For 12 crystals of space group Pmm2 I computed the density, volume per atom and formation energy with r2SCAN in VASP, and the results are collected in the table below.

| crystal | density (g/cm³) | volume per atom (Å³) | formation energy (eV/atom) |
|---|---|---|---|
| NbWCN | 11.8 | 10.67 | -0.762 |
| Ni8SiGe3 | 8.8 | 11.30 | -0.304 |
| CaTi2PbO6 | 5.7 | 12.90 | -3.014 |
| BaCaHf2O6 | 7.4 | 14.05 | -3.684 |
| TiTa2NbSi8 | 6.8 | 14.74 | -0.354 |
| HfVW2Si4 | 9.8 | 15.09 | -0.132 |
| TaNbMo2P4 | 8.1 | 15.14 | -0.873 |
| Cu3Ag3Sn2 | 9.4 | 16.60 | 0.101 |
| Ca2CdGeO5 | 3.2 | 19.97 | -2.170 |
| Ga3In3As5P | 5.3 | 25.06 | -0.400 |
| AlAgTeS | 4.8 | 25.46 | -0.385 |
| AlInSbP | 4.5 | 27.25 | -0.327 |

Looking at the density, the extremes are NbWCN at 11.8 g/cm³ and Ca2CdGeO5 at 3.2 g/cm³. On the whole, a larger volume per atom goes along with a lower density in this set. The trend breaks for Cu3Ag3Sn2 relative to CaTi2PbO6, where a larger volume per atom (16.60 Å³ rather than 12.90 Å³) comes with a density that is higher, namely 9.4 g/cm³ rather than 5.7 g/cm³. What makes Cu3Ag3Sn2 the denser crystal, despite its larger volume per atom, is its mean atomic mass of 93.96 u, compared with 43.90 u for CaTi2PbO6. Since density is mean atomic mass over volume per atom, the heavier atoms are the reason.